For 10 point defects in crystals that contain silicon, the table reports maximum gap near the Fermi level, distance to the site's neighbours and change in volume per atom as obtained from calculations with PBEsol. These calculations were carried out in the unnamed code.

| crystal | crystal structure | defect | max. gap near the Fermi level (eV) | mean distance to neighbours (Å) | change in volume (%) |
|---|---|---|---|---|---|
| Si2Ge3SnN8 | Pm | B-doped, cell of 28 atoms | 2.3 | 1.59 | -3.8 |
| SiO2 | P3_221 | Be-doped, cell of 27 atoms | 5.0 | 1.59 | 2.7 |
| La2Si2O7 | P2_1/m | N-doped, cell of 44 atoms | 3.6 | 1.71 | 0.9 |
| MgSiO3 | Cmcm | Ga-doped, cell of 30 atoms | 4.5 | 1.96 | 3.0 |
| Si5GeN8 | I-4 | 20% In | 2.1 | 2.04 | 10.0 |
| SiC | P6_3mc | 4.17% Ge | 0.3 | 2.15 | 3.4 |
| CdCu2SiS4 | Pmn2_1 | Ge-doped, cell of 32 atoms | 0.9 | 2.25 | 0.9 |
| VCoSi | half-Heusler | 12.5% Pd | 0.5 | 2.44 | 2.5 |
| ZnSiP2 | I-42d | Sn-doped, cell of 32 atoms | 1.2 | 2.47 | 2.2 |
| Sr3SiO | Pnma | As-doped, cell of 40 atoms | 0.3 | 3.36 | -0.4 |

The maximum gap near the Fermi level varies without a clear dependence on the change in volume per atom.